# The lattice thermal conductivity at 300 K and linear thermal expansion coefficient at 300 K of crystals that contain oxygen

The table lists the lattice thermal conductivity at 300 K and linear thermal expansion coefficient at 300 K of 8 crystals that contain oxygen, calculated with PBEsol in VASP 6.6.1.

\begin{tabular}{lrrr}
\hline
crystal & structure & lattice thermal conductivity at 300 K (W/(m K)) & linear thermal expansion at 300 K (×10⁻⁶/K) \\
\hline
K2O & antifluorite & 3 & 32.32 \\
ZrHf3O8 & I-42m & 4 & 11.92 \\
LuBi2BrO4 & P4/mmm & 6 & 14.46 \\
SrSnB2O6 & R-3 & 7 & 4.03 \\
MgZn2O3 & P-3m1 & 8 & 12.51 \\
Lu2Si2O7 & C2/m & 9 & 1.31 \\
NaCoO2 & R-3m & 35 & 10.20 \\
Si2N2O & Cmc2\_1 & 77 & 1.41 \\
\hline
\end{tabular}

On the whole, the linear thermal expansion coefficient at 300 K falls as the lattice thermal conductivity at 300 K rises, though the trend admits exceptions. One departure from the trend concerns LuBi2BrO4 and ZrHf3O8. The lattice thermal conductivity at 300 K is 6 W/(m K) for LuBi2BrO4 and 4 W/(m K) for ZrHf3O8, while the linear thermal expansion coefficient at 300 K is 14.46 ×10⁻⁶/K and 11.92 ×10⁻⁶/K respectively, so the linear thermal expansion coefficient at 300 K of LuBi2BrO4 is larger.